# Crystals of the Cu3Au type, calculated bulk modulus and density of states near the Fermi level

This table holds calculated values of the bulk modulus and density of states near the Fermi level for 14 crystals of the Cu3Au type. All calculations used r2SCAN and were run in the unnamed plane-wave code.

```
crystal  bulk modulus (GPa)  DOS within 0.2 eV of the Fermi level (states/eV per atom)
Zn3Au                   116                                                       0.24
CuAg3                   115                                                       0.26
CoAg3                   111                                                       0.31
CoAu3                   153                                                       0.33
YGa3                     73                                                       0.38
ScIn3                    64                                                       0.46
YPb3                     55                                                       0.56
AlPt3                   248                                                       0.65
VAu3                    131                                                       0.76
Rh3Mo                   294                                                       0.89
VPt3                    251                                                       0.93
ZrRu3                   241                                                       1.00
TaPt3                   282                                                       1.22
NbPt3                   269                                                       1.29
```

Of all entries, NbPt3 has the highest density of states near the Fermi level (1.29 states/eV per atom), while Zn3Au has the lowest (0.24 states/eV per atom). The bulk modulus and the density of states near the Fermi level broadly follow each other in this table: where one is higher, the other is mostly higher.

Against the tendency, the density of states near the Fermi level of Zn3Au is lower than that of YPb3 (0.24 states/eV per atom against 0.56 states/eV per atom), even though Zn3Au has the higher bulk modulus (116 GPa against 55 GPa). For VPt3 0.93 states/eV per atom, NbPt3 1.29 states/eV per atom, TaPt3 1.22 states/eV per atom, where one element moves down a group, the density of states near the Fermi level shows no steady trend. Averaged over the 4 crystals that contain platinum, the density of states near the Fermi level is 1.02 states/eV per atom. For the rest it is 0.52 states/eV per atom.